**How crystals that contain sulfur compare: effective hole mass, effective electron mass and volume per atom**

This table covers 7 crystals that contain sulfur. Its columns show the effective hole mass, effective electron mass and volume per atom. Each value is the result of a calculation with WC, done in Quantum ESPRESSO 7.5.

| crystal | structure | hole mass (mₑ) | electron mass (mₑ) | volume per atom (Å³) |
|---|---|---|---|---|
| MgPbSeS | P3m1 | 0.590 | 0.4 | 30.102 |
| Ba2S3 | I4_1md | 1.136 | 0.6 | 27.825 |
| GeSnS4 | I-4 | 0.561 | 0.3 | 25.495 |
| MgCdSeS | P3m1 | 0.483 | 0.2 | 25.367 |
| CdS | zinc blende | 0.264 | 0.1 | 24.745 |
| CuCSN | P6_3mc | 0.693 | 0.8 | 16.606 |
| ZrSO | half-Heusler | 0.579 | 0.4 | 15.678 |

In most cases, the crystal with the larger effective electron mass also has the larger effective hole mass. CuCSN and Ba2S3 go against the trend. The effective electron mass is 0.8 mₑ for CuCSN and 0.6 mₑ for Ba2S3. But the effective hole mass is 0.693 mₑ for CuCSN and 1.136 mₑ for Ba2S3, so it is smaller for CuCSN. At the top for effective hole mass stands Ba2S3, with 1.136 mₑ. At the bottom stands CdS, with 0.264 mₑ.

Not every crystal here may be possible to make. Calculations of this kind cannot settle that, and some of these crystals exist only on paper.